Data for crystals of space group P3_221: minimum direct gap, density and lattice parameter a

The table below lists the minimum direct gap, density and lattice parameter a of 7 crystals of space group P3_221, as I calculated them with LDA in VASP. LDA usually gives volumes slightly smaller than measured, and so densities slightly too high.

```
crystal  minimum direct gap (eV)  density (g/cm³)   a (Å)
SiO2                         6.1             2.70  4.8774
S                            1.8             2.51  4.0790
HgTe                         0.5             9.45  4.4482
GeSe2                        1.0             5.10  5.9817
Se                           0.2             5.70  3.9391
SnO2                         1.4             5.69  5.0131
TiO2                         3.5             2.29  5.6681
```

The minimum direct gap of SiO2, 6.1 eV, is the largest in the table, and that of Se, 0.2 eV, is the smallest. In most pairs of crystals, the one with the larger minimum direct gap has the lower density. I note SiO2 and S as one departure from the rule. The minimum direct gap of SiO2 (6.1 eV) is larger than that of S (1.8 eV), and still its density, 2.70 g/cm³, is higher than 2.51 g/cm³.